### Crystals of two elements, density of states near the Fermi level and maximum atomic spin moment

The table holds the density of states near the Fermi level and maximum atomic spin moment of 7 crystals of two elements. All values are my own calculations with revPBE, run in Elk. The geometries come from an earlier relaxation with PBEsol.

```
crystal,DOS within 0.2 eV of the Fermi level (states/eV per atom),max. spin moment of an atom (μB)
MnNi (CsCl type),0.75,3.422
FeNi (P4/mmm),0.62,2.586
CoRh (R-3m),1.46,1.855
CoAg (R-3m),0.99,1.815
NiPt (P4/mmm),1.48,0.680
CoSi (CsCl type),0.85,0.538
CoRh (WC type),2.42,0.000
```

The maximum atomic spin moment ranges from 0.000 μB for CoRh (WC type) to 3.422 μB for MnNi. Where the maximum atomic spin moment is larger, the density of states near the Fermi level tends to be lower, with some exceptions.

CoRh (R-3m) does not fit this: its maximum atomic spin moment is larger than that of CoSi (1.855 μB against 0.538 μB), yet its density of states near the Fermi level is higher (1.46 states/eV per atom against 0.85 states/eV per atom). I get a mean maximum atomic spin moment of 2.229 μB for the 3 crystals that contain nickel and 1.052 μB for the remaining ones.